### Table of ionisation energy, band gap and electron affinity for films with (10-11) faces

Using VASP 6.6.1 and PBEsol, we calculated the ionisation energy, band gap and electron affinity of 6 films with (10-11) faces, and the table that follows lists them for each crystal. The crystal structures used here had been relaxed beforehand with PBE.

| crystal | crystal structure | film | ionisation energy (eV) | band gap (eV) | electron affinity (eV) |
|---|---|---|---|---|---|
| Li6TeO6(10-11) | R-3 | 10.0 Å | 4.99 | 2.717 | 2.277 |
| GeO2(10-11) | P3_221 | 10.5 Å | 7.62 | 0.916 | 6.703 |
| Li3Bi(10-11) | P6_3/mmc | 11.2 Å | 3.28 | 0.583 | 2.697 |
| TiO2(10-11) | P3_121 | 7.8 Å | 7.91 | 3.316 | 4.591 |
| BaCd2As2(10-11) | P-3m1 | 10.6 Å | 3.78 | 0.531 | 3.252 |
| Al2O3(10-11) | R-3c | 9.9 Å | 7.15 | 3.590 | 3.558 |

As for the band gap, the two ends of the range are marked by Al2O3(10-11) with 3.590 eV and by BaCd2As2(10-11) with 0.531 eV. If you plot the band gap against the ionisation energy, most points follow a rising trend, so a higher ionisation energy usually means a larger band gap. You can see an exception in GeO2(10-11) and Li6TeO6(10-11): GeO2(10-11) has the higher ionisation energy of the two, 7.62 eV compared with 4.99 eV, and still its band gap (0.916 eV) is smaller than that of Li6TeO6(10-11) (2.717 eV).